**Data on films with (311) faces: density of states near the Fermi level, work function and surface energy**

The table lists the density of states near the Fermi level, work function and surface energy of 6 films with (311) faces, calculated with r2SCAN in GPAW.

| crystal | crystal structure | film | DOS within 0.2 eV of the Fermi level (states/eV per atom) | work function (eV) | surface energy (J/m²) |
|---|---|---|---|---|---|
| Mg(311) | fcc | 6.8 Å | 0.493 | 3.55 | 0.797 |
| Al2Pd(311) | antifluorite | 5.3 Å | 0.628 | 4.48 | 1.661 |
| InPt3(311) | Cu3Au type | 6.0 Å | 0.765 | 4.90 | 1.703 |
| Cu3Pt(311) | Cu3Au type | 6.6 Å | 0.358 | 4.80 | 1.908 |
| Ni3Ge(311) | Cu3Au type | 5.3 Å | 0.973 | 4.62 | 2.216 |
| Ta(311) | bcc | 3.5 Å | 1.420 | 4.01 | 2.849 |

The density of states near the Fermi level is highest for Ta(311) (1.420 states/eV per atom) and lowest for Cu3Pt(311) (0.358 states/eV per atom). Across the table, the surface energy tends to be higher in crystals whose density of states near the Fermi level is higher. Al2Pd(311) departs from this pattern relative to Cu3Pt(311). Its density of states near the Fermi level is higher, 0.628 states/eV per atom against 0.358 states/eV per atom, while its surface energy is lower, 1.661 J/m² against 1.908 J/m².